For 11 point defects in crystals that contain yttrium, the maximum shift of a host atom, density of states near the Fermi level and defect formation energy were obtained from r2SCAN calculations carried out with VASP, and the results are collected in the following table.

\begin{tabular}{lrrrrr}
\hline
crystal & crystal structure & defect & max. shift of a host atom (Å) & DOS within 0.4 eV of the Fermi level (states/eV per atom) & defect formation energy (eV) \\
\hline
Y5Ge3 & P6\_3/mcm & Xe interstitial, cell of 33 atoms & 0.4 & 0.604 & 4.17 \\
YCI & – & Y vacancy, sheet, cell of 23 atoms & 0.2 & 0.204 & 4.14 \\
YAl2 & cubic Laves & Y-on-Al antisite, cell of 24 atoms & 0.1 & 0.506 & 3.88 \\
YCuAs2 & P4/nmm & As interstitial, cell of 33 atoms & 1.2 & 0.286 & 3.21 \\
YB6 & Pm-3m & Y vacancy, cell of 27 atoms & 0.0 & 0.056 & 3.00 \\
YNi2B2C & I4/mmm & C vacancy, cell of 29 atoms & 0.2 & 0.409 & 0.85 \\
YMg2 & P6\_3/mmc & Y-on-Mg antisite (site 1 of 2), cell of 36 atoms & 0.1 & 0.981 & 0.31 \\
Y2PCl3 & P4/mmm & Cl interstitial, cell of 25 atoms & 0.4 & 0.109 & -0.15 \\
YSc2N3 & P-3m1 & Sc-on-Y antisite, cell of 24 atoms & 0.1 & 0.015 & -0.42 \\
Y5Pb3 & P6\_3/mcm & H interstitial, cell of 33 atoms & 0.0 & 0.576 & -0.65 \\
YHg & CsCl type & O interstitial, cell of 33 atoms & 0.6 & 0.692 & -3.96 \\
\hline
\end{tabular}

The density of states near the Fermi level is highest for the Y-on-Mg antisite in YMg2, with 0.981 states/eV per atom, and lowest for the Sc-on-Y antisite in YSc2N3, with 0.015 states/eV per atom. No clear relation between the density of states near the Fermi level and the maximum shift of a host atom appears in this table. The energies listed refer to neutral defects and to exchange of atoms with the pure elements.